Elastic constant C13, Poisson's ratio and transverse speed of sound for a set of crystals of space group P4/mmm: calculated values

Listed below are 11 crystals of space group P4/mmm together with their elastic constant C13, Poisson's ratio and transverse speed of sound. Each value is the result of a MACE-MPA-0 calculation performed in MACE 0.3.16.

```json
[
  {"crystal": "La3Ti2AlO9", "C13 (GPa)": 138.1, "Poisson's ratio": 0.30, "transverse speed of sound (km/s)": 3.8},
  {"crystal": "BaSrHfSnO6", "C13 (GPa)": 77.3, "Poisson's ratio": 0.24, "transverse speed of sound (km/s)": 3.6},
  {"crystal": "TiRu2Ge", "C13 (GPa)": 160.0, "Poisson's ratio": 0.31, "transverse speed of sound (km/s)": 3.4},
  {"crystal": "VIr", "C13 (GPa)": 193.1, "Poisson's ratio": 0.31, "transverse speed of sound (km/s)": 2.8},
  {"crystal": "ZrCrRu2", "C13 (GPa)": 154.3, "Poisson's ratio": 0.35, "transverse speed of sound (km/s)": 2.6},
  {"crystal": "Fe3Pd4Pt", "C13 (GPa)": 149.8, "Poisson's ratio": 0.32, "transverse speed of sound (km/s)": 2.6},
  {"crystal": "Ti2NiMo", "C13 (GPa)": 91.1, "Poisson's ratio": 0.36, "transverse speed of sound (km/s)": 2.5},
  {"crystal": "Mg2TaPt3", "C13 (GPa)": 118.0, "Poisson's ratio": 0.29, "transverse speed of sound (km/s)": 2.3},
  {"crystal": "YPtSn2", "C13 (GPa)": 70.7, "Poisson's ratio": 0.35, "transverse speed of sound (km/s)": 1.7},
  {"crystal": "GdPtSn2", "C13 (GPa)": 65.9, "Poisson's ratio": 0.33, "transverse speed of sound (km/s)": 1.7},
  {"crystal": "LiAu2N", "C13 (GPa)": 24.4, "Poisson's ratio": 0.35, "transverse speed of sound (km/s)": 1.5}
]
```

As a rule, the crystals whose elastic constant C13 is higher are also those whose transverse speed of sound is higher. The tendency is not without exceptions. Not every pair follows the trend, however. ZrCrRu2 has a higher elastic constant C13 than BaSrHfSnO6, with 154.3 GPa compared with 77.3 GPa, but its transverse speed of sound of 2.6 km/s is lower than the 3.6 km/s of BaSrHfSnO6. For the 3 crystals that contain titanium, the transverse speed of sound averages 3.2 km/s. The corresponding figure for the other crystals is 2.4 km/s. No crystal in the table exceeds the transverse speed of sound of La3Ti2AlO9, which is 3.8 km/s, and none falls below that of LiAu2N, which is 1.5 km/s.